Below are the volume per atom and density of 8 crystals that contain antimony. They come from r2SCAN+D3(BJ) calculations in VASP. The mean atomic mass is not a calculated result. It follows from the formula.

\begin{tabular}{lrrrr}
\hline
crystal & structure & volume per atom (Å³) & density (g/cm³) & mean atomic mass (u) \\
\hline
AlGa2InSb4 & R3m & 30.103 & 5.298 & 96.0 \\
Sb2Te2Se3 & C2/m & 32.707 & 5.335 & 105.1 \\
GaBSb2 & R3m & 23.017 & 5.845 & 81.0 \\
Sb4Te3Se3 & C2/m & 29.919 & 6.143 & 110.7 \\
Sc2BiSbTe6 & Pm & 31.608 & 6.232 & 118.6 \\
BiSb2AsTe5Se & Cm & 31.335 & 6.594 & 124.4 \\
BiSbTe3 & P3m1 & 33.788 & 7.014 & 142.7 \\
PtSb2 & P-3m1 & 23.221 & 10.455 & 146.2 \\
\hline
\end{tabular}

The highest density in the table belongs to PtSb2 (10.455 g/cm³). The lowest density belongs to AlGa2InSb4 (5.298 g/cm³). Crystals with a higher mean atomic mass tend to have a higher density. AlGa2InSb4 and GaBSb2 go against this trend. The mean atomic mass of AlGa2InSb4 is higher (96.0 u against 81.0 u). Yet its density is lower: 5.298 g/cm³ against 5.845 g/cm³. AlGa2InSb4 is less dense than GaBSb2 despite its heavier atoms. The reason is the room they take up: the volume per atom is 30.103 Å³, against 23.017 Å³ for GaBSb2.